Table of density of states near the Fermi level, density and formation energy for crystals of space group I4mm

This table covers 10 crystals of space group I4mm. Listed are density of states near the Fermi level, density and formation energy, calculated at the PBEsol level with VASP 6.6.1. Mean atomic mass is taken from the formula and is not an output of the calculations.

```
crystal     DOS within 0.2 eV of the Fermi level (states/eV per atom)  density (g/cm³)  mean atomic mass (u)  formation energy (eV/atom)
PrBC                                                              2.5            6.019                    55                        0.17
Mn2Fe2Co                                                          1.0            8.537                    56                        0.07
CoCu3Ag                                                           0.7            9.665                    71                        0.15
ZrTiCu                                                            0.6            6.699                    68                       -0.11
HfWSe5                                                            0.6            4.564                   108                       -0.15
TaNbSe5                                                           0.5            4.077                    96                       -0.22
In2AuSn2                                                          0.5            9.240                   133                       -0.05
HfTaWC3                                                           0.3           14.514                    97                       -0.52
CdSnPbTe3                                                         0.2            7.436                   137                       -0.29
Zn5TeSe2S2                                                        0.1            5.753                    68                       -0.41
```

No clear link between mean atomic mass and density appears in these data. Of all entries, HfTaWC3 shows the highest density and TaNbSe5 the lowest: 14.514 g/cm³ against 4.077 g/cm³.

Not every crystal here is known to be makeable, since calculations of this kind do not show that. Some exist only on paper.